The table lists density, band gap and formation energy for 11 crystals of space group I-4m2 that contain selenium. All values were calculated with LDA in SIESTA.

| crystal | density (g/cm³) | band gap (eV) | formation energy (eV/atom) |
|---|---|---|---|
| Be5SeS4 | 3.0 | 2.67 | -1.0921 |
| MgScSe2I | 4.2 | 1.69 | -1.3777 |
| ScGeSe2I | 4.6 | 0.78 | -0.9007 |
| ScSnSe2I | 4.7 | 0.52 | -0.9857 |
| ScPbSe2I | 5.4 | 0.77 | -1.0214 |
| Sc2GeTe2Se2 | 5.5 | 0.00 | -1.0412 |
| Zn5TeSe4 | 5.7 | 1.18 | -0.4894 |
| LiIn2BiSe2 | 5.8 | 0.00 | -0.5171 |
| In2AgBiSe2 | 6.5 | 0.00 | -0.1557 |
| GeBi2Te2Se2 | 7.2 | 0.00 | -0.0754 |
| Hg3Te2Se | 8.1 | 0.00 | -0.1506 |

The band gap and the density tend to move in opposite directions. Crystals with a larger band gap mostly have a lower density. Not every pair fits. For Zn5TeSe4, the band gap is 1.18 eV, larger than the 0.52 eV of ScSnSe2I. Its density of 5.7 g/cm³ is higher than the 4.7 g/cm³ of ScSnSe2I. The series ScGeSe2I 0.78 eV, ScSnSe2I 0.52 eV, ScPbSe2I 0.77 eV changes one element, moving down its group. The band gap rises at some steps and falls at others. The 3 crystals that contain bismuth have a mean band gap of 0.00 eV. The others average 0.95 eV.